The band gaps given here for 10 crystals that contain oxygen are results of r2SCAN calculations run in VASP 6.6.1. The crystal structures had been relaxed beforehand with a different method, PBEsol. The mean atomic mass is given by the composition and needs no calculation.

| crystal | band gap (eV) | mean atomic mass (u) |
|---|---|---|
| Hf2TiN2O (I4/mmm) | 0.000 | 75 |
| Ir3WO8 (R-3) | 0.000 | 74 |
| LaYCO (R3m) | 0.196 | 64 |
| La3YO6 (Pm) | 4.240 | 60 |
| KLaHfRuO6 (F-43m) | 0.000 | 55 |
| LaTiNO2 (Imma) | 1.296 | 47 |
| KSbO3 (Pnma) | 0.281 | 42 |
| TiNbMo2O8 (Immm) | 0.000 | 38 |
| MgCuO2 (R-3m) | 0.000 | 30 |
| Si2SnCO8 (P3m1) | 3.380 | 26 |

The table shows no clear relation between the mean atomic mass and the band gap. Calculations of this kind do not show whether all of these crystals can be made. Some of them exist only on paper.